**Crystals of space group I-42m: minimum optical phonon frequency, maximum zone-centre phonon frequency without LO shift and volume per atom**

Listed here are minimum optical phonon frequency, maximum zone-centre phonon frequency without LO shift and volume per atom for 14 crystals of space group I-42m. They were obtained from calculations with MACE at the MACE-MPA-0+D3(BJ) level. Unlike the other columns, the mean atomic mass is obtained from the formula and not computed.

| crystal | min. optical phonon at Γ (cm⁻¹) | max. phonon at Γ, no LO shift (cm⁻¹) | volume per atom (Å³) | mean atomic mass (u) |
|---|---|---|---|---|
| KScTi2O6 | −221 | 798 | 10.981 | 27.6 |
| SrTiAl2O6 | −306 | 787 | 9.983 | 28.5 |
| LaTiAl2O6 | −244 | 787 | 10.031 | 33.7 |
| KLaTi2O6 | −66 | 810 | 11.853 | 37.0 |
| BaZrAl2O6 | −240 | 686 | 10.916 | 37.9 |
| YTi2AgO6 | −154 | 801 | 11.320 | 38.9 |
| SrHfAl2O6 | −221 | 766 | 10.183 | 41.6 |
| NaLaZr2O6 | −133 | 774 | 13.695 | 44.0 |
| LuYGa2O6 | −229 | 763 | 10.917 | 49.9 |
| NaScHf2O6 | −240 | 832 | 12.345 | 52.1 |
| BaCaHf2O6 | −104 | 788 | 13.755 | 63.0 |
| KLaHf2O6 | −94 | 769 | 13.576 | 63.1 |
| KYPb2O6 | −198 | 611 | 14.627 | 63.8 |
| ZrHf2SnS8 | 29 | 366 | 20.214 | 68.6 |

ZrHf2SnS8 has the largest volume per atom in this set (20.214 Å³). The smallest value is that of SrTiAl2O6 (9.983 Å³). A larger volume per atom mostly goes with a higher mean atomic mass in this set.

KScTi2O6 and SrHfAl2O6 do not follow this tendency. KScTi2O6 has the larger volume per atom (10.981 Å³ against 10.183 Å³), but its mean atomic mass (27.6 u) is lower than that of SrHfAl2O6 (41.6 u). The mean volume per atom is 14.942 Å³ over the 3 crystals that contain zirconium and 11.779 Å³ over all other entries. KScTi2O6 (volume per atom 10.981 Å³) and LuYGa2O6 (volume per atom 10.917 Å³) are nearly matched in volume per atom. Their mean atomic masses, 27.6 u and 49.9 u, are not.

Following the usual convention, the table reports imaginary phonon frequencies as negative values. A structure with at least one such frequency is not stable in this form.